Crystals that contain scandium: density, volume per atom and band gap

This exercise uses 15 crystals that contain scandium. Their density, volume per atom and band gap come from calculations with PBE in VASP 6.6.1. The mean atomic mass was worked out from the formula. It is not a result of the calculations. Band gaps calculated with PBE are usually smaller than measured ones. Keep in mind that volumes from PBE are usually slightly larger than measured ones. The densities are therefore slightly too low.

| crystal | structure | density (g/cm³) | volume per atom (Å³) | band gap (eV) | mean atomic mass (u) |
|---|---|---|---|---|---|
| Sc2PbSe4 | Pnma | 5.79 | 25.10 | 1.2 | 87.57 |
| ScGeSbS4 | I-4m2 | 3.92 | 22.26 | 0.2 | 52.51 |
| MgSc2V2Cd | Cmmm | 4.67 | 19.48 | 0.0 | 54.75 |
| RbScSiO4 | P6_3 | 2.91 | 18.15 | 4.3 | 31.79 |
| La3ScO6 | Cm | 5.52 | 16.78 | 3.1 | 55.77 |
| Sc2Ta2AlGa3Si4 | C2 | 6.68 | 16.59 | 0.0 | 66.69 |
| Sc6GaInN8 | Fmm2 | 4.35 | 13.50 | 1.3 | 35.40 |
| YScIn2N4 | P1 | 6.63 | 13.13 | 0.8 | 52.44 |
| YScSi2O7 | C2/c | 3.62 | 12.60 | 4.4 | 27.46 |
| ScPdC2 | P4/nmm | 5.96 | 12.22 | 0.0 | 43.85 |
| Sc7GaN8 | P2/m | 4.54 | 11.34 | 0.2 | 31.03 |
| Sc5GaN6 | P2/m | 4.64 | 11.28 | 0.3 | 31.55 |
| Sc2TiGeO7 | Cmc2_1 | 4.33 | 11.25 | 3.1 | 29.31 |
| ScBe5 | P6/mmm | 2.40 | 10.40 | 0.0 | 15.00 |
| ScHO2 | Pnma | 3.20 | 10.11 | 4.6 | 19.49 |

Sort the crystals by volume per atom. The mean atomic mass then mostly grows as well. So a larger volume per atom tends to mean a higher mean atomic mass. The trend has exceptions. One is ScGeSbS4. Its volume per atom is 22.26 Å³, above the 16.59 Å³ of Sc2Ta2AlGa3Si4. But its mean atomic mass, 52.51 u, is lower than the 66.69 u of Sc2Ta2AlGa3Si4. The volume per atom ranges from 10.11 Å³ for ScHO2 to 25.10 Å³ for Sc2PbSe4.